## Calculated maximum shift of a host atom, defect formation energy and outward shift of the neighbours of point defects in crystals that contain niobium

Listed in the table are the maximum shift of a host atom, defect formation energy and outward shift of the neighbours of 11 point defects in crystals that contain niobium, computed with PET-OMat-S using the UPET code.

| crystal | crystal structure | defect | max. shift of a host atom (Å) | defect formation energy (eV) | mean outward shift of neighbours (Å) |
|---|---|---|---|---|---|
| TiTaNbC3 | I4mm | Ti vacancy, cell of 29 atoms | 0.061 | 5.44 | 0.05 |
| TaNb2P3 | Cm | Nb vacancy (site 2 of 4), cell of 35 atoms | 0.061 | 3.70 | −0.03 |
| Nb2C | Pnma | C vacancy, cell of 23 atoms | 0.091 | 2.53 | 0.03 |
| NbReSi | P-62m | Si vacancy (9-fold site), cell of 26 atoms | 0.104 | 2.51 | −0.06 |
| TiNbAl6 | C2/m | Al vacancy (next to 8 Al, 1 Nb and 3 Ti), cell of 23 atoms | 0.086 | 2.27 | −0.03 |
| Nb2VCN2 | I4/mmm | V vacancy, cell of 29 atoms | 0.118 | 1.65 | 0.06 |
| NbCr2 | cubic Laves | Cr-on-Nb antisite, cell of 24 atoms | 0.031 | 1.29 | −0.02 |
| TaNbCo4 | F-43m | Ta-on-Co antisite, cell of 24 atoms | 0.109 | 0.74 | 0.05 |
| TiNbSi4 | Amm2 | Nb-on-Ti antisite, cell of 30 atoms | 0.037 | 0.43 | 0.03 |
| TaNbVC3 | P3m1 | V-on-Nb antisite, cell of 24 atoms | 0.070 | 0.35 | −0.05 |
| NbWSi4 | Cmmm | Nb-on-W antisite, cell of 36 atoms | 0.034 | −0.22 | 0.03 |

The defect formation energy ranges from −0.22 eV for the Nb-on-W antisite in NbWSi4 up to 5.44 eV for the Ti vacancy in TiTaNbC3. The maximum shift of a host atom and the defect formation energy seem to vary independently in this set of crystals, with no clear pattern linking them.

All defects considered here are neutral, and their energies refer to atoms exchanged with the pure elements.